### Crystals that contain phosphorus: band gap and mean nearest-neighbour distance

This table covers 10 crystals that contain phosphorus. The columns give band gap and mean nearest-neighbour distance, calculated with LDA in Quantum ESPRESSO 7.5.

| crystal | band gap (eV) | mean nearest-neighbour distance (Å) |
|---|---|---|
| CdP2O6 (P-31m) | 4.348 | 1.760 |
| Al5BPN5 (P3m1) | 1.495 | 1.839 |
| Ga3P2N (I-4m2) | 0.235 | 2.166 |
| LiNi2P2 (I4/mmm) | 0.000 | 2.299 |
| Al2GaP3 (P3m1) | 1.383 | 2.345 |
| Al2GaAsP2 (P3m1) | 1.060 | 2.360 |
| Al2AsP (Pmn2_1) | 1.224 | 2.373 |
| SnP (P-3m1) | 0.000 | 2.401 |
| TaP2 (C2/m) | 0.000 | 2.431 |
| La2Pd4As3P (Amm2) | 0.000 | 2.573 |

Crystals with a larger band gap mostly have a smaller mean nearest-neighbour distance. Al2AsP does not follow this. Its band gap is larger than that of LiNi2P2, 1.224 eV against 0.000 eV. Yet its mean nearest-neighbour distance is larger: 2.373 Å against 2.299 Å. LDA usually gives band gaps below the measured values.